# Computed electronic permittivity, maximum zone-centre phonon frequency without LO shift and effective electron mass across crystals of three elements

The calculations used PBEsol in VASP and cover 10 crystals of three elements. For each, the table gives the electronic permittivity, maximum zone-centre phonon frequency without LO shift and effective electron mass.

| crystal | structure | electronic relative permittivity | max. phonon at Γ, no LO shift (cm⁻¹) | electron mass (mₑ) |
|---|---|---|---|---|
| MgAl2O4 | spinel | 3.1 | 745.8 | 0.373 |
| LiGaO2 | P4_12_12 | 3.2 | 725.4 | 0.404 |
| B3SbO6 | C2 | 3.5 | 1460.6 | 0.874 |
| Mg2SeS | P-4m2 | 4.4 | 325.7 | 0.232 |
| Ta3VO10 | Pm | 5.7 | 989.5 | 0.760 |
| Ca2PCl | R-3m | 5.7 | 275.8 | 0.454 |
| ScNbO4 | Cmmm | 5.8 | 794.9 | 0.820 |
| Sr2CaTe3 | P-3m1 | 6.5 | 198.4 | 0.334 |
| Zn8Se3S5 | P3m1 | 6.5 | 335.1 | 0.140 |
| MgZnTe2 | P-4m2 | 7.2 | 273.9 | 0.127 |

The effective electron mass is largest for B3SbO6 and smallest for MgZnTe2. Crystals with a larger effective electron mass tend to have a higher maximum zone-centre phonon frequency without LO shift as well. A departure from this pattern appears for Ca2PCl and MgAl2O4. The effective electron mass is larger for Ca2PCl (0.454 mₑ) than for MgAl2O4 (0.373 mₑ), yet the maximum zone-centre phonon frequency without LO shift is lower for Ca2PCl (275.8 cm⁻¹) than for MgAl2O4 (745.8 cm⁻¹). The mean effective electron mass is 0.646 mₑ among the 5 crystals that contain oxygen and 0.257 mₑ among the others.